# Calculated elastic constant C12 and Young's modulus of crystals that contain carbon

We calculated the elastic constant C12 and Young's modulus of 18 crystals that contain carbon with MACE-MPA-0. The runs were done in MACE. The table shows the results.

```
crystal    structure  C12 (GPa)  Young's modulus (GPa)
PtSiSnC         P3m1      72.54                  61.27
SrHfCO          P3m1      82.21                  63.02
Ga2CS            R3m      58.19                 104.86
Ti7VC4           R3m      92.16                 158.92
Nb3CO2         P-3m1     194.84                 161.17
TiNbSiC          R3m     126.45                 178.05
YMn2Ge2C      P4/mmm      97.89                 187.06
TiVC            P3m1     115.66                 191.44
FeRe2SnC      P4/mmm     221.36                 242.22
GeC        rock salt     123.06                 246.62
Fe4Co4CN      P4/mmm     135.72                 258.41
SiC            P-6m2     116.33                 273.39
TaCrAlC       P6_3mc     120.37                 291.32
Si2GeC3         P3m1     104.52                 337.11
TiNb3C2N2      P-6m2     209.38                 358.61
TiCr2WC2        P4mm     258.59                 368.07
TaNb3B3C         R3m     163.45                 458.48
Ti4TaC5       I4/mmm     189.30                 516.08
```

The Young's modulus is highest for Ti4TaC5 (516.08 GPa) and lowest for PtSiSnC (61.27 GPa). The Young's modulus and the elastic constant C12 tend to rise together. A higher Young's modulus mostly goes with a higher elastic constant C12. The tendency does not hold for Si2GeC3 and Nb3CO2. The Young's modulus of Si2GeC3 is higher (337.11 GPa, against 161.17 GPa for Nb3CO2). Its elastic constant C12 is lower (104.52 GPa, against 194.84 GPa). Mean Young's modulus of the 3 crystals that contain tantalum: 421.96 GPa. Mean Young's modulus of the others: 212.68 GPa. FeRe2SnC and GeC have nearly the same Young's modulus, 242.22 GPa and 246.62 GPa. Their elastic constant C12 differs clearly: 221.36 GPa against 123.06 GPa.